Films that contain nickel: density of states near the Fermi level, mean nearest-neighbour distance, surface energy and work function

For 10 films that contain nickel I give here the density of states near the Fermi level, mean nearest-neighbour distance, surface energy and work function. The values come from my own calculations with AM05, run in SIESTA.

```
crystal         crystal structure    film  DOS within 0.2 eV of the Fermi level (states/eV per atom)  mean nearest-neighbour distance (Å)  surface energy (J/m²)  work function (eV)
Y2AlNi2(100)                 Immm   6.2 Å                                                      0.852                                 2.54                   1.67                 3.0
LaNi2Ge2(100)              I4/mmm   4.2 Å                                                      0.849                                 2.41                   1.51                 3.7
NiRu2(11-20)                P-3m1   6.6 Å                                                      1.415                                 2.48                   3.10                 4.1
NiCuSb2(10-10)              P-3m1  10.5 Å                                                      0.494                                 2.53                   0.95                 4.3
InNi2Sb(100)               Pmn2_1   5.7 Å                                                      0.635                                 2.55                   1.36                 4.3
FeNi(110)                  P4/mmm   7.0 Å                                                      1.085                                 2.43                   3.02                 4.3
NiCu2Sn(010)               P2_1/m   4.3 Å                                                      0.646                                 2.51                   1.43                 4.4
MnCoNiPd(110)                Pmm2   6.5 Å                                                      0.968                                 2.43                   2.14                 4.7
NiCu3(111)             Cu3Au type   8.2 Å                                                      0.510                                 2.46                   2.18                 4.8
NiRu(101)                  P4/mmm  10.5 Å                                                      1.489                                 2.50                   2.56                 5.0
```

- Of the crystals listed, NiRu(101) has the highest density of states near the Fermi level, 1.489 states/eV per atom, and NiCuSb2(10-10) the lowest, 0.494 states/eV per atom.
- On the whole, the density of states near the Fermi level is higher where the surface energy is higher.
- Compare NiCu3(111) and LaNi2Ge2(100). Although the surface energy of NiCu3(111) (2.18 J/m²) is higher than that of LaNi2Ge2(100) (1.51 J/m²), the density of states near the Fermi level of NiCu3(111) (0.510 states/eV per atom) is lower than that of LaNi2Ge2(100) (0.849 states/eV per atom).